**Films that contain platinum and their density of states near the Fermi level and net spin moment per atom**

We have now calculated the density of states near the Fermi level and net spin moment per atom for 6 films that contain platinum, using LDA in FLEUR, and the results are collected in the table. For the geometry, we relied on structures relaxed earlier with PBE.

| crystal | crystal structure | film | DOS within 0.2 eV of the Fermi level (states/eV per atom) | net moment per atom (μB) |
|---|---|---|---|---|
| Ni2PdPt(110) | Pmmm | 4.3 Å | 2.01 | 0.541 |
| Ni2PtRu(100) | – | 9 Å, Ru at the surface | 1.96 | 0.476 |
| Ni2Pt3(001) | – | 10 Å, Ni at the surface | 1.88 | 0.489 |
| Ni2CuPt(100) | – | 9 Å, Cu at the surface | 1.52 | 0.367 |
| TiCo2Pt(110) | – | 8 Å, Pt at the surface | 1.43 | 0.481 |
| Fe3Pt(111) | Cu3Au type | 4.3 Å | 1.41 | 2.202 |

We see no clear relation between the density of states near the Fermi level and the net spin moment per atom in this table. Fe3Pt(111) comes out on top for net spin moment per atom with 2.202 μB, while Ni2CuPt(100) sits at the bottom with 0.367 μB.